Calculated elastic constant C12, minimum optical phonon frequency and basal-plane product of resistivity and mean free path for crystals that contain copper

Each of the 6 crystals that contain copper in the table has its elastic constant C12, minimum optical phonon frequency and basal-plane product of resistivity and mean free path listed, as calculated with PBEsol in the unnamed plane-wave code.

| crystal | structure | C12 (GPa) | min. optical phonon at Γ (cm⁻¹) | basal-plane product of resistivity and mean free path (×10⁻¹⁶ Ω m²) |
|---|---|---|---|---|
| AlCuIr2 | P3m1 | 154.1 | 89.86 | 8.8 |
| AlCuAgIr | P3m1 | 123.3 | 63.41 | 8.8 |
| InCuAu2 | I4/mmm | 120.8 | 66.73 | 8.4 |
| Cu2AgSn | P-6m2 | 109.0 | 85.63 | 7.8 |
| Ti3Cu2 | I4/mmm | 108.9 | 152.87 | 7.3 |
| Zn2CdCu | P4/mmm | 96.7 | 81.73 | 10.2 |

Sorting the crystals by elastic constant C12 leaves the minimum optical phonon frequencies without a clear trend. With an elastic constant C12 of 109.0 GPa for Cu2AgSn and 108.9 GPa for Ti3Cu2, the two are close in elastic constant C12. Their minimum optical phonon frequencies, 85.63 cm⁻¹ and 152.87 cm⁻¹, are clearly apart.